# Density and Fermi velocity computed for a set of crystals of space group F-43m that contain copper

We calculated density and Fermi velocity for 11 crystals of space group F-43m that contain copper. All values come from r2SCAN calculations carried out in VASP 6.6.1.

| crystal | density (g/cm³) | mean Fermi velocity (×10⁵ m/s) |
|---|---|---|
| Li2InCu | 5.2 | 10.47 |
| Cu2AgSb | 8.9 | 6.49 |
| NbNiCu2 | 9.0 | 2.67 |
| NiCu2Sn | 9.4 | 9.09 |
| InNi2Cu | 9.4 | 5.90 |
| InNiCuAg | 9.6 | 8.60 |
| NiCuAgSn | 9.6 | 8.91 |
| Ni2CuAg | 9.6 | 2.28 |
| Cu2PdSn | 9.8 | 11.14 |
| CuAgPdSb | 9.9 | 9.14 |
| ZrCuHg2 | 12.3 | 6.03 |

No clear connection between Fermi velocity and density can be seen among these crystals. Among these crystals, Cu2PdSn has the highest Fermi velocity, 11.14 ×10⁵ m/s, and Ni2CuAg has the lowest, 2.28 ×10⁵ m/s. Of the crystals in the table, 3 contain tin. Their mean Fermi velocity is 9.71 ×10⁵ m/s, against 6.45 ×10⁵ m/s for the others.

These results do not tell us whether all of the crystals can be made. Some of them exist only on paper.